Computed transverse speed of sound and Young's modulus of crystals that contain barium

We calculated the transverse speed of sound and Young's modulus of 13 crystals that contain barium with SevenNet-0, using SevenNet 0.13.0, and collected the results in the table below. The mean atomic mass in the table comes straight from the formula, not from the calculations.

\begin{tabular}{lrrrr}
\hline
crystal & structure & transverse speed of sound (km/s) & Young's modulus (GPa) & mean atomic mass (u) \\
\hline
BaAuSi2Ge & I4mm & 1.4 & 35.94 & 92.6 \\
Ba2TaAlO6 & P4/mmm & 3.6 & 238.03 & 57.9 \\
Ba2LaPO6 & Fm-3m & 3.0 & 151.98 & 54.1 \\
BaSrPbF6 & P3m1 & 2.2 & 69.15 & 60.7 \\
BaAl2AuGe & I4mm & 1.6 & 44.65 & 92.2 \\
BaTiO2 & R3m & 1.8 & 43.61 & 54.3 \\
BaCo2AsP & I4mm & 2.1 & 73.86 & 72.2 \\
BaSrCuWO6 & I-4 & 2.5 & 112.04 & 56.8 \\
BaPbF6 & R-3m & 1.5 & 33.76 & 57.3 \\
Ba2SrHf3O9 & P4/mmm & 3.5 & 242.75 & 69.4 \\
BaSr3In4O10 & P1 & 2.7 & 107.80 & 56.6 \\
Ba3CdSb2O9 & P-3m1 & 3.0 & 151.26 & 60.8 \\
Ba3ZrSn2O9 & Cmmm & 3.6 & 209.72 & 59.0 \\
\hline
\end{tabular}

The mean transverse speed of sound is 3.0 km/s for the group of 8 crystals that contain oxygen, against 1.8 km/s outside that group. The transverse speed of sound and the Young's modulus mostly move together here. A crystal with a higher transverse speed of sound usually also has a higher Young's modulus. The trend does not hold for Ba3ZrSn2O9 and Ba2SrHf3O9. The transverse speed of sound is 3.6 km/s for Ba3ZrSn2O9 and 3.5 km/s for Ba2SrHf3O9, while the Young's modulus is 209.72 GPa for Ba3ZrSn2O9, which is lower than the 242.75 GPa of Ba2SrHf3O9.